We look at 6 films that contain zinc. The table gives their band gap and ionisation energy. The values were calculated in the unnamed code with HSEsol. The atomic positions and cells had already been relaxed with HSE06.

\begin{tabular}{lrrrr}
\hline
crystal & crystal structure & film & band gap (eV) & ionisation energy (eV) \\
\hline
MgZn2Hg2Te5(100) & I-4m2 & 6.7 Å & 1.65 & 5.5 \\
Zn4CdTeSe4(100) & Imm2 & 8.2 Å & 2.36 & 6.0 \\
MgZn2N2(10-11) & P-3m1 & 7.7 Å & 1.45 & 4.5 \\
Zn2GeSnAs4(100) & I-4 & 11.5 Å & 0.87 & 5.4 \\
ZnGeO3(10-11) & R-3 & 8.2 Å & 3.52 & 8.3 \\
Zn4CdTe4Se(100) & Imm2 & 6.4 Å & 2.50 & 5.9 \\
\hline
\end{tabular}

The ionisation energy ranges from 4.5 eV for MgZn2N2(10-11) to 8.3 eV for ZnGeO3(10-11). There is a trend. A higher ionisation energy tends to go with a larger band gap. The trend fails for Zn4CdTeSe4(100) and Zn4CdTe4Se(100). Their ionisation energy values are 6.0 eV and 5.9 eV. Their band gap values are 2.36 eV and 2.50 eV. The band gap of Zn4CdTeSe4(100) is smaller, although its ionisation energy is higher.